### Computed surface energy and work function for films with (010) faces

This table holds surface energy and work function for 15 films with (010) faces, all calculated in the unnamed plane-wave code at the PBEsol level.

| crystal | crystal structure | film | surface energy (J/m²) | work function (eV) |
|---|---|---|---|---|
| AgAu2Pt3(010) | Amm2 | 4.2 Å | 1.843 | 5.125 |
| Ta2As3P(010) | Cm | 8.3 Å | 1.956 | 4.652 |
| TiW(010) | Cmmm | 9.0 Å | 2.670 | 4.753 |
| TiNbB2(010) | Amm2 | 6.5 Å | 3.837 | 3.958 |
| HfMoAs4(010) | Cm | 5.0 Å | 1.672 | 4.252 |
| Nb4As3P(010) | Cm | 3.4 Å | 2.076 | 4.974 |
| MoAs2(010) | C2/m | 4.9 Å | 1.649 | 4.760 |
| HfTa2Nb2C5(010) | Imm2 | 9.0 Å | 1.750 | 3.559 |
| Nb2AsP(010) | Imm2 | 11.9 Å | 2.772 | 4.563 |
| InSn(010) | C2/m | 10.1 Å | 0.486 | 4.033 |
| TaAsP(010) | C2/m | 5.0 Å | 2.082 | 4.595 |
| Al3CoRhRu(010) | Amm2 | 10.3 Å | 2.493 | 4.837 |
| La5As4P(010) | Immm | 12.2 Å | 0.659 | 3.711 |
| TiSiGe(010) | Fdd2 | 10.8 Å | 1.960 | 3.963 |
| TaV2MoC4(010) | C2/m | 6.0 Å | 3.243 | 4.379 |

Surface energy and work function show no clear relation in this table.